This memo covers 7 selenium-doped crystals. For each one the table gives the substitution energy, gap between filled and empty levels and distance to the site's neighbours, calculated with r2SCAN+D4 in the unnamed code.

\begin{tabular}{lrrrrr}
\hline
crystal & crystal structure & defect & substitution energy (eV) & gap between filled and empty levels (eV) & mean distance to neighbours (Å) \\
\hline
Al4SbAs2P & P-42m & Se-doped, cell of 64 atoms & 0.520 & 0.000 & 2.57 \\
Ag3AsS4 & Pmn2\_1 & Se-doped, cell of 32 atoms & 0.239 & 0.928 & 2.58 \\
In2S3 & R-3c & Se-doped, cell of 40 atoms & 0.372 & 1.004 & 2.71 \\
ZnO & rock salt & Se-doped, cell of 54 atoms & 4.512 & 1.202 & 2.36 \\
SbS2 & – & Se-doped, sheet, cell of 30 atoms & 0.209 & 1.624 & 2.55 \\
AlAgO2 & R-3m & Se-doped, cell of 52 atoms & 5.431 & 1.729 & 2.34 \\
ZnAl2O4 & spinel & Se-doped, cell of 28 atoms & 6.609 & 2.939 & 2.31 \\
\hline
\end{tabular}

No crystal in the table exceeds Se-doped In2S3 in distance to the site's neighbours (2.71 Å), and none falls below Se-doped ZnAl2O4 (2.31 Å). Distance to the site's neighbours and gap between filled and empty levels broadly move in opposite directions. Most crystals with a larger distance to the site's neighbours have a smaller gap between filled and empty levels. An example against the trend: Se-doped In2S3 has a larger distance to the site's neighbours than Se-doped Al4SbAs2P, 2.71 Å compared with 2.57 Å, and still a larger gap between filled and empty levels, 1.004 eV compared with 0.000 eV. Taking only the 3 crystals that contain oxygen, I get a mean distance to the site's neighbours of 2.34 Å, compared with 2.60 Å for all other entries.

The defects are neutral, and their energies are for atoms exchanged with the pure elements.